### Crystals that contain arsenic: effective electron mass and band gap

The table lists effective electron mass and band gap for 12 crystals that contain arsenic, calculated with PBE in VASP.

| crystal | structure | electron mass (mₑ) | band gap (eV) |
|---|---|---|---|
| Sb2AsPO10 | C2 | 0.53 | 2.1 |
| CdAs2O6 | P-31m | 0.24 | 1.9 |
| ScAlGa2As4 | Pm | 0.06 | 0.6 |
| Ba3BAsO3 | P6_3/mmc | 0.84 | 1.5 |
| NaAsTeSe | P3m1 | 0.30 | 0.6 |
| Ga3AlAs4 | Pm | 0.04 | 0.4 |
| AlInBAs2P | C222_1 | 0.13 | 0.5 |
| Ta2SbAsO8 | Pnn2 | 1.22 | 2.9 |
| TaAsO4 | Cmmm | 0.38 | 1.0 |
| Tl9Sb2AsS9 | P3m1 | 0.56 | 1.5 |
| Ga5InAs3P3 | P3m1 | 0.04 | 0.5 |
| Ba3AsPO8 | R3m | 0.51 | 4.1 |

Splitting the table into the 3 crystals that contain antimony and the rest gives a mean effective electron mass of 0.77 mₑ for the first group and 0.28 mₑ for the second. The table shows a tendency for the band gap to be larger in crystals whose effective electron mass is larger. Against the trend, Ba3BAsO3, although its effective electron mass (0.84 mₑ) is larger than that of Ba3AsPO8 (0.51 mₑ), has a band gap of 1.5 eV, which is smaller than the 4.1 eV of Ba3AsPO8.